The effective hole mass and formation energy of crystals of space group C2/c

We collect here the effective hole mass and formation energy of 8 crystals of space group C2/c. PBEsol calculations in VASP 6.6.1 provide every value.

| crystal | hole mass (mₑ) | formation energy (eV/atom) |
|---|---|---|
| Mg3Al2N4 | 0.74 | −1.0633 |
| KSbO2 | 1.98 | −1.5980 |
| KAlSe2 | 1.05 | −1.1025 |
| Au2GeO2 | 0.34 | −0.4301 |
| Li3HF2 | 2.35 | −2.1163 |
| CdSi2SnO6 | 1.26 | −2.1898 |
| Na3BS3 | 1.81 | −0.9543 |
| MgGeO3 | 2.03 | −2.2531 |

Of all entries, Au2GeO2 shows the highest formation energy (−0.4301 eV/atom), while MgGeO3 shows the lowest (−2.2531 eV/atom). As a rule, the crystals with the larger effective hole mass show the lower formation energy. One exception involves KSbO2 and CdSi2SnO6. Although KSbO2 has the larger effective hole mass, with 1.98 mₑ against 1.26 mₑ, its formation energy of −1.5980 eV/atom is higher than that of CdSi2SnO6, −2.1898 eV/atom. We also find the reverse behaviour for Na3BS3 and KAlSe2: the effective hole mass of Na3BS3 (1.81 mₑ) is larger than that of KAlSe2 (1.05 mₑ), but the formation energy of Na3BS3 (−0.9543 eV/atom) is higher than that of KAlSe2 (−1.1025 eV/atom).